Maximum zone-centre phonon frequency without LO shift and minimum optical phonon frequency in crystals that contain germanium

The following table contains the maximum zone-centre phonon frequency without LO shift and minimum optical phonon frequency of 11 crystals that contain germanium. None of the values are measured. They were obtained from calculations with LDA in VASP 6.6.1.

| crystal | structure | max. phonon at Γ, no LO shift (cm⁻¹) | min. optical phonon at Γ (cm⁻¹) |
|---|---|---|---|
| GeS | R3m | 154.6 | 90 |
| ZrPtGe | half-Heusler | 217.6 | 180 |
| LiAlGe | half-Heusler | 340.2 | 299 |
| SiGe5 | P-3m1 | 388.1 | 40 |
| SiGe9 | I-4m2 | 393.9 | 59 |
| SiGe3 | P-6m2 | 401.9 | 51 |
| SiGeSe2S2 | C2 | 515.6 | 58 |
| ZnGeN2 | R-3m | 643.3 | 98 |
| ZrTiGe2O6 | I4mm | 856.0 | −192 |
| SiGe5N8 | I-4 | 882.1 | 157 |
| GeC | R-3m | 970.7 | 133 |

The maximum zone-centre phonon frequency without LO shift does not follow the minimum optical phonon frequency in any evident way here. Among the crystals in the table, GeC has the highest maximum zone-centre phonon frequency without LO shift, at 970.7 cm⁻¹, and GeS the lowest, at 154.6 cm⁻¹.

Imaginary phonon frequencies are listed in the table as negative numbers. Where such a value appears, the structure is not stable in the form given.